**Work function, density of states near the Fermi level and mean nearest-neighbour distance across films that contain antimony**

The table below lists work function, density of states near the Fermi level and mean nearest-neighbour distance for 11 films that contain antimony, all calculated with PBEsol in the unnamed code.

| crystal | crystal structure | film | work function (eV) | DOS within 0.2 eV of the Fermi level (states/eV per atom) | mean nearest-neighbour distance (Å) |
|---|---|---|---|---|---|
| SrCu2Sb2(100) | P4/nmm | 11.3 Å | 3.94 | 0.299 | 2.7113 |
| Cu7Sb2(110) | – | 11 Å, Sb at the surface | 4.04 | 0.306 | 2.5163 |
| NbSbO2(110) | – | 8 Å, Sb at the surface | 3.40 | 0.335 | 2.0511 |
| Rb2SbCl6(111) | Fm-3m | 11.7 Å | 5.25 | 0.375 | 2.7231 |
| SnSb2Te2S2(10-11) | R-3m | 3.5 Å | 4.61 | 0.395 | 2.6621 |
| Ga2Pd4SbAs(100) | – | 7 Å, As at the surface | 4.69 | 0.490 | 2.4824 |
| CaSb2(100) | Cmcm | 6.8 Å | 3.74 | 0.518 | 3.0621 |
| Fe2SnSb3(010) | – | 13 Å, Sn at the surface | 4.07 | 0.631 | 2.5077 |
| InNi2AuPd2Sb2(100) | – | 7 Å, Au at the surface | 4.61 | 0.643 | 2.5012 |
| Ti5Sn2Sb8(101) | – | 11 Å, Sn at the surface | 4.09 | 0.652 | 2.7795 |
| Ti2CoCuSb2(11-20) | R3m | 6.3 Å | 4.36 | 0.770 | 2.4778 |

We see no clear connection between mean nearest-neighbour distance and density of states near the Fermi level for these crystals. Of all crystals in the table, CaSb2(100) has the largest mean nearest-neighbour distance (3.0621 Å) and NbSbO2(110) the smallest mean nearest-neighbour distance (2.0511 Å). Cu7Sb2(110) and Fe2SnSb3(010) sit side by side in mean nearest-neighbour distance, at 2.5163 Å and 2.5077 Å, but come apart in density of states near the Fermi level, at 0.306 states/eV per atom and 0.631 states/eV per atom.